Listed below are the density, formation energy and net spin moment per atom of 9 crystals of space group P4mm. All values were calculated at the r2SCAN level, with VASP used throughout. Calculations of this kind do not establish that every crystal listed can be made. Some of them exist only on paper.

\begin{tabular}{lrrr}
\hline
crystal & density (g/cm³) & formation energy (eV/atom) & net moment per atom (μB) \\
\hline
Mn3Pb & 8.6 & 0.1273 & 0.00 \\
Fe3Pb & 10.3 & 0.4624 & 0.00 \\
Al5CoNi3Cu & 6.1 & -0.5873 & 0.08 \\
CeCu2BiSe2O2 & 7.9 & -1.4334 & 0.12 \\
AlCoCuRu & 8.5 & -0.0945 & 0.54 \\
FeNi4Pd2Pt & 11.5 & -0.0716 & 0.89 \\
Mn2AlGaSn2 & 6.6 & -0.0929 & 1.08 \\
Mn2AlGaPb2 & 8.3 & 0.0226 & 1.19 \\
FeCoNi2 & 8.8 & -0.0363 & 1.52 \\
\hline
\end{tabular}

From the values obtained, no clear connection between the net spin moment per atom and the formation energy is found. For the 3 entries that contain copper, the net spin moment per atom averages 0.25 μB. The remaining entries average 0.78 μB.